Computed elastic constant C11, Poisson's ratio and bulk modulus for crystals of space group Fm-3m

Using SevenNet-l3i5 as implemented in SevenNet 0.13.0, we obtain the elastic constant C11, Poisson's ratio and bulk modulus of 11 crystals of space group Fm-3m, shown in the table. Whether each of these crystals can actually be made lies outside what these calculations show, and some exist only on paper.

```json
[
  {"crystal": "RbKCa2F6", "C11 (GPa)": 100.56, "Poisson's ratio": 0.2585, "bulk modulus (GPa)": 46.0},
  {"crystal": "Ba2TiPbO6", "C11 (GPa)": 235.69, "Poisson's ratio": 0.2643, "bulk modulus (GPa)": 137.3},
  {"crystal": "Ba2ScSnO6", "C11 (GPa)": 228.30, "Poisson's ratio": 0.2821, "bulk modulus (GPa)": 130.6},
  {"crystal": "SrHf2CdO6", "C11 (GPa)": 333.82, "Poisson's ratio": 0.2882, "bulk modulus (GPa)": 166.5},
  {"crystal": "Ba2RuSnO6", "C11 (GPa)": 242.24, "Poisson's ratio": 0.2977, "bulk modulus (GPa)": 149.3},
  {"crystal": "NaHf2BiO6", "C11 (GPa)": 335.57, "Poisson's ratio": 0.3075, "bulk modulus (GPa)": 169.1},
  {"crystal": "Cs2WCl6", "C11 (GPa)": 12.55, "Poisson's ratio": 0.3449, "bulk modulus (GPa)": 9.7},
  {"crystal": "Cr3Si", "C11 (GPa)": 257.19, "Poisson's ratio": 0.3844, "bulk modulus (GPa)": 220.1},
  {"crystal": "Fe7Ni", "C11 (GPa)": 164.19, "Poisson's ratio": 0.3851, "bulk modulus (GPa)": 154.1},
  {"crystal": "NbW3", "C11 (GPa)": 389.74, "Poisson's ratio": 0.3897, "bulk modulus (GPa)": 306.1},
  {"crystal": "AuPt7", "C11 (GPa)": 267.92, "Poisson's ratio": 0.3971, "bulk modulus (GPa)": 227.7}
]
```

NbW3 has the highest elastic constant C11 in the table (389.74 GPa), and Cs2WCl6 has the lowest elastic constant C11 (12.55 GPa). In most cases, the crystal with the higher bulk modulus also has the higher elastic constant C11. The tendency does not hold for Cr3Si and SrHf2CdO6. With a bulk modulus of 220.1 GPa, Cr3Si exceeds SrHf2CdO6 (166.5 GPa) in this respect, but its elastic constant C11 of 257.19 GPa is lower than that of SrHf2CdO6, which is 333.82 GPa.